## The density and lattice parameter a of some crystals of space group F-43m that contain silicon

Below are 7 crystals of space group F-43m that contain silicon. Their density and lattice parameter a come from calculations with CHGNet 0.3.0 in the chgnet package. Unlike the other columns, the mean atomic mass is not calculated. It is taken from the formula.

```
crystal    mean atomic mass (u)  density (g/cm³)  a (Å)
CsRbSiF6                     40              3.5   8.83
TiZn4SiO8                    33              5.2   8.42
TiNi4SiO8                    31              5.1   8.29
HfSiO4                       45              3.2   8.24
Ni4SiGeO8                    33              5.5   8.23
TiSiO4                       23              1.9   7.94
NbFeCoSi                     59              7.8   5.86
```

In the table, the lattice parameter a ranges from 5.86 Å for NbFeCoSi to 8.83 Å for CsRbSiF6. So CsRbSiF6 has the largest lattice parameter a and NbFeCoSi the smallest lattice parameter a. Looking at the density and the lattice parameter a together, we find no clear relation between them.